**Crystals of three elements and their longitudinal speed of sound, minimum optical phonon frequency and elastic constant C33**

Using MACE at the MACE-MPA-0 level, we obtain the longitudinal speed of sound, minimum optical phonon frequency and elastic constant C33 for 11 crystals of three elements. The table below summarizes them.

| crystal | structure | longitudinal speed of sound (km/s) | min. optical phonon at Γ (cm⁻¹) | C33 (GPa) |
|---|---|---|---|---|
| Ti5C2N3 | R-3m | 10.22 | 132.01 | 505 |
| AlInO3 | R-3 | 7.22 | 136.01 | 320 |
| TaNbC2 | P3m1 | 7.04 | 66.27 | 457 |
| CaZnO2 | R3m | 5.57 | 91.41 | 153 |
| TaAl2Rh | P4/mmm | 5.34 | 67.52 | 191 |
| Hf2AlC | P6_3/mmc | 5.25 | 51.62 | 275 |
| TaCo2Ag | P4/mmm | 5.07 | 106.11 | 280 |
| Nb2GeO6 | R3 | 4.58 | 36.15 | 84 |
| Ge2TeSe | P4/mmm | 4.10 | -110.64 | 147 |
| CaZn10Cd | P6/mmm | 3.50 | -34.62 | 108 |
| Y2InPb5 | I4/mmm | 2.65 | 25.28 | 60 |

Ti5C2N3 shows the highest elastic constant C33 in the table (505 GPa), while Y2InPb5 shows the lowest (60 GPa). The elastic constant C33 and the longitudinal speed of sound largely move together: where the elastic constant C33 is higher, the longitudinal speed of sound is usually higher too. Compare TaCo2Ag with CaZnO2. The elastic constant C33 of TaCo2Ag is higher (280 GPa against 153 GPa), while its longitudinal speed of sound is lower (5.07 km/s against 5.57 km/s). For the 3 crystals that contain carbon, the elastic constant C33 averages 412 GPa. The remaining crystals average 168 GPa. We follow the usual convention and print imaginary phonon frequencies as negative values. Any such value tells us that the structure is unstable as it stands.